### Density, maximum zone-centre phonon frequency without LO shift, volume per atom and minimum optical phonon frequency of crystals that contain silver from calculation

Using PET-OMat-S in UPET 0.3.1, we calculated the density, maximum zone-centre phonon frequency without LO shift, volume per atom and minimum optical phonon frequency of 10 crystals that contain silver, which the table below summarizes.

| crystal | structure | density (g/cm³) | max. phonon at Γ, no LO shift (cm⁻¹) | volume per atom (Å³) | min. optical phonon at Γ (cm⁻¹) |
|---|---|---|---|---|---|
| Cu3AgPt | Cm | 11.86 | 220.2 | 13.820 | 101.91 |
| Mn3CuAg2 | P3m1 | 8.36 | 241.6 | 14.710 | 22.95 |
| AgMo3 | Pm-3n | 10.25 | 225.6 | 16.024 | 76.77 |
| TaCuAgPt | Pmmm | 14.02 | 180.8 | 16.210 | −73.91 |
| NiCu2Ag3Sn2 | Amm2 | 9.25 | 182.0 | 16.750 | 43.15 |
| ZrAgGe | I4/mmm | 8.02 | 211.2 | 18.754 | 75.90 |
| In2CuAg3Sn2 | Pm | 8.23 | 150.0 | 21.540 | 37.89 |
| LaAgSO | P3m1 | 5.49 | 268.2 | 22.312 | 15.27 |
| LiIn2AgTe4 | I-4 | 5.14 | 292.1 | 34.553 | 31.80 |
| AgInTe2 | I-42d | 5.66 | 152.8 | 35.081 | 28.18 |

The volume per atom is largest for AgInTe2 (35.081 Å³) and smallest for Cu3AgPt (13.820 Å³). A higher density is, in most cases, accompanied by a smaller volume per atom.

TaCuAgPt departs from this trend. Its density is higher than that of Mn3CuAg2 (14.02 g/cm³ against 8.36 g/cm³), yet its volume per atom is larger (16.210 Å³ against 14.710 Å³). TaCuAgPt is denser than Mn3CuAg2 although its volume per atom is larger, because its mean atomic mass is higher (136.86 u against 74.02 u). Crystals that contain indium, 3 in number, have a mean volume per atom of 30.391 Å³, whereas the others have one of 16.940 Å³. In the table, imaginary phonon frequencies are listed as negative values. Their presence shows that the structure is unstable in the given form.